Exercise: comparing mean nearest-neighbour distance and formation energy across crystals that contain oxygen

Here we look at 10 crystals that contain oxygen. Their mean nearest-neighbour distance and formation energy were calculated with r2SCAN, using VASP 6.6.1, and are collected in the table.

```
crystal               mean nearest-neighbour distance (Å)  formation energy (eV/atom)
NaAgO (half-Heusler)                                 2.42                       −0.65
Ag6SbAsO8 (P23)                                      2.01                       −0.72
In2O3 (P2_1/m)                                       2.16                       −1.75
CaCdC2O6 (P2_1/c)                                    1.49                       −1.97
HfGeO4 (P4/mmm)                                      2.11                       −2.38
HfSi2GeO8 (P222_1)                                   1.81                       −2.74
HfNbSi2O8 (P2)                                       1.82                       −2.92
BaSrCaWO6 (I-4)                                      2.12                       −3.08
KBaTiNbO6 (F-43m)                                    2.16                       −3.13
KScHf2O6 (Amm2)                                      2.08                       −3.45
```

Knowing the formation energy of a crystal here tells us little about its mean nearest-neighbour distance. Of the crystals in the table, 4 contain hafnium. Their mean formation energy is −2.87 eV/atom, compared with −1.88 eV/atom for all the others. The highest formation energy in the table is that of NaAgO, at −0.65 eV/atom. At the other end stands KScHf2O6, with −3.45 eV/atom.